### Crystals that contain indium and their calculated density and formation energy

For 9 crystals that contain indium, the density and formation energy were calculated with PBEsol using VASP 6.6.1, and the results are collected in the table below.

| crystal | density (g/cm³) | formation energy (eV/atom) |
|---|---|---|
| Sc3InB2N6 (C2) | 3.959 | -0.849 |
| InBiSe2 (R-3m) | 7.305 | -0.376 |
| AlGa2In3P6 (C2) | 4.253 | -0.313 |
| AlGa3In4P8 (P3m1) | 4.319 | -0.294 |
| AlIn3Sb2As2 (C2) | 5.328 | -0.158 |
| Ga4InAs2N3 (R3m) | 5.940 | -0.124 |
| InAg (P4mm) | 9.187 | 0.013 |
| In2Cu3Au (P-6m2) | 10.630 | 0.058 |
| AlIn2Bi3 (P3m1) | 6.821 | 0.082 |

In most cases, a higher density is accompanied by a higher formation energy. InBiSe2 departs from this tendency: its density is higher than that of AlIn3Sb2As2 (7.305 g/cm³ against 5.328 g/cm³), yet its formation energy is lower (-0.376 eV/atom against -0.158 eV/atom). Another case of this kind concerns InAg and AlIn2Bi3. Of the two, InAg has the higher density, 9.187 g/cm³ as opposed to 6.821 g/cm³, whereas its formation energy is lower: 0.013 eV/atom against 0.082 eV/atom for AlIn2Bi3. Of the crystals in the table, AlIn2Bi3 has the highest formation energy (0.082 eV/atom) and Sc3InB2N6 the lowest (-0.849 eV/atom).